## Films that contain oxygen: ionisation energy, band gap and electron affinity

For 7 films that contain oxygen, we calculated the ionisation energy, band gap and electron affinity with N12-SX, using VASP. The results are collected in the table that follows. The crystal structures used here had been relaxed beforehand with a different method, HSE06.

| crystal | crystal structure | film | ionisation energy (eV) | band gap (eV) | electron affinity (eV) |
|---|---|---|---|---|---|
| RbReO4(001) | I4_1/a | 13.0 Å | 8.7 | 6.015 | 2.7 |
| LaTaO4(110) | Cmc2_1 | 11.4 Å | 6.6 | 5.546 | 1.1 |
| Sc6TeO12(10-11) | R-3 | 11.8 Å | 7.1 | 4.792 | 2.4 |
| MgVO3(110) | Cmcm | 9.3 Å | 5.5 | 3.329 | 2.2 |
| AlCuO2(10-10) | P6_3/mmc | 4.9 Å | 5.2 | 2.828 | 2.3 |
| LaZnPO(100) | P4/nmm | 10.0 Å | 4.1 | 1.699 | 2.4 |
| Mg4VO5(001) | I4/m | 4.2 Å | 2.6 | 1.269 | 1.3 |

The band gap ranges from 1.269 eV for Mg4VO5(001) up to 6.015 eV for RbReO4(001). As a rule of thumb, the band gap follows the ionisation energy here. A crystal whose ionisation energy is higher mostly has a band gap that is larger. The tendency does not hold everywhere. Compared with LaTaO4(110), Sc6TeO12(10-11) has a higher ionisation energy (7.1 eV against 6.6 eV) but a smaller band gap (4.792 eV against 5.546 eV).